**Values of formation energy, mean nearest-neighbour distance and density for a set of crystals of space group P-6m2 that contain molybdenum**

Calculations with SevenNet-0 in SevenNet have given us the formation energy, mean nearest-neighbour distance and density of 9 crystals of space group P-6m2 that contain molybdenum, which are set out in the table below. The mean atomic mass comes straight from the formula. It is not an output of the calculations.

```
crystal    formation energy (eV/atom)  mean atomic mass (u)  mean nearest-neighbour distance (Å)  density (g/cm³)
NbIr6Mo                        −0.443                167.77                               2.7239           18.564
NbRh6Mo                        −0.398                100.79                               2.7233           11.370
MnZnAl9Mo                      −0.161                 38.26                               2.6177            4.049
NbNi6Mo                        −0.230                 67.63                               2.5316            9.289
NbCo6Mo                        −0.142                 67.81                               2.4883            9.502
TaCo6Mo                        −0.178                 78.81                               2.4852           11.108
NbMoN2                         −0.585                 54.22                               2.2278            8.363
W2MoN3                         −0.289                 84.28                               2.1802           13.461
ZrMo3N4                        −0.605                 54.39                               2.1738            8.405
```

Start with the extremes. NbIr6Mo has the highest density in the table, at 18.564 g/cm³. MnZnAl9Mo has the lowest, at 4.049 g/cm³. A rough rule holds in this set. A higher density tends to come with a higher mean atomic mass. Treat it as a tendency only. Here is a case that breaks the rule. W2MoN3 has a density of 13.461 g/cm³, NbRh6Mo one of 11.370 g/cm³. So the density is higher for W2MoN3. Its mean atomic mass is 84.28 u, though, and that is lower than 100.79 u for NbRh6Mo. NbRh6Mo is less dense than W2MoN3, even though its atoms are heavier. The reason is that they take up more room: 14.72 Å³ per atom against 10.40 Å³. In the series NbCo6Mo 9.502 g/cm³, NbRh6Mo 11.370 g/cm³, NbIr6Mo 18.564 g/cm³, one element moves down its group. With each step the density gets larger.